Using UPET 0.3.1 with PET-OMat-S, the formation energy, maximum zone-centre phonon frequency without LO shift, mean nearest-neighbour distance and minimum optical phonon frequency were calculated for 7 crystals that contain yttrium, and the results are collected below.

```
crystal            formation energy (eV/atom)  max. phonon at Γ, no LO shift (cm⁻¹)  mean nearest-neighbour distance (Å)  min. optical phonon at Γ (cm⁻¹)
Y2ScInN4 (R3m)                          -1.29                                   578                                 2.36                             85.7
YPt3 (Cu3Au type)                       -1.01                                   190                                 2.91                            110.0
Y4Ga3BN8 (Pm)                           -0.85                                  1607                                 1.92                             29.7
YGaN2 (P4/mmm)                          -0.70                                   530                                 2.33                           -246.6
Y2Sc6CN (Fm-3m)                         -0.33                                   291                                 2.52                             68.1
Y2MnIrPb2 (P-4m2)                       -0.33                                   202                                 2.94                             28.4
YMnAl (P4/nmm)                          -0.21                                   324                                 2.69                             98.4
```

The largest mean nearest-neighbour distance in the table belongs to Y2MnIrPb2 (2.94 Å). The smallest belongs to Y4Ga3BN8 (1.92 Å). Mean nearest-neighbour distance and maximum zone-centre phonon frequency without LO shift broadly run against each other in this set, with a larger mean nearest-neighbour distance usually matched by a lower maximum zone-centre phonon frequency without LO shift. The tendency does not hold for Y2ScInN4 and YGaN2. Although Y2ScInN4 has a larger mean nearest-neighbour distance (2.36 Å, against 2.33 Å for YGaN2), its maximum zone-centre phonon frequency without LO shift of 578 cm⁻¹ is higher than the 530 cm⁻¹ of YGaN2.

Negative entries in the phonon frequency table represent imaginary frequencies, and a structure that shows them is not stable in the form given. It should be borne in mind that such calculations do not show whether every crystal listed can be synthesised. Some are known only as computed structures.